## Titanium-doped crystals, calculated substitution energy and density of states near the Fermi level

The following values of substitution energy and density of states near the Fermi level were calculated for 15 titanium-doped crystals with PBEsol, using VASP.

```
crystal     crystal structure                                                               defect  substitution energy (eV)  DOS within 0.4 eV of the Fermi level (states/eV per atom)
ZrHfCN                   P3m1                                           Ti-doped, cell of 36 atoms                       0.6                                                       0.32
Zr3HfC4                  Cmmm  Ti-doped, −2.4% biaxial strain in the (110) plane, cell of 32 atoms                       0.5                                                       0.15
ZrNb2CN2                 Immm                                           Ti-doped, cell of 30 atoms                       0.0                                                       0.40
TaNbAl6                P4/mmm                                           Ti-doped, cell of 32 atoms                       0.1                                                       0.20
Zr5Al2C3                 R-3m                                           Ti-doped, cell of 30 atoms                       0.2                                                       0.36
MnAl6                    Cmcm                                           Ti-doped, cell of 28 atoms                       1.3                                                       0.45
TaNbCo6                P4/mmm                                           Ti-doped, cell of 32 atoms                      -0.1                                                       1.10
Hf2Ta3NbN6              P-6m2                                           Ti-doped, cell of 48 atoms                      -1.0                                                       0.27
ZrRuAs                  P-62m                                           Ti-doped, cell of 27 atoms                       0.6                                                       0.55
TaWN2                    Pmm2                                           Ti-doped, cell of 32 atoms                      -1.9                                                       0.36
Nb4Al2CN                P-3m1                                           Ti-doped, cell of 32 atoms                      -0.5                                                       0.39
Zr2TaC2N               I4/mmm                                           Ti-doped, cell of 30 atoms                       0.2                                                       0.29
TaNb2C3                 P-3m1                                           Ti-doped, cell of 24 atoms                      -0.8                                                       0.34
ZrZnNi4                 F-43m                                           Ti-doped, cell of 24 atoms                       0.7                                                       0.71
ZrHfC2                 P4/mmm                                           Ti-doped, cell of 32 atoms                       0.4                                                       0.15
```

Sorting by the substitution energy does not bring the density of states near the Fermi level into any recognizable order. Of the crystals listed, Ti-doped MnAl6 has the highest substitution energy (1.3 eV) and Ti-doped TaWN2 the lowest substitution energy (-1.9 eV). The 6 crystals that contain tantalum have a mean substitution energy of -0.6 eV, the others one of 0.4 eV.

The defect energies refer to neutral defects and to exchange of atoms with the pure elements.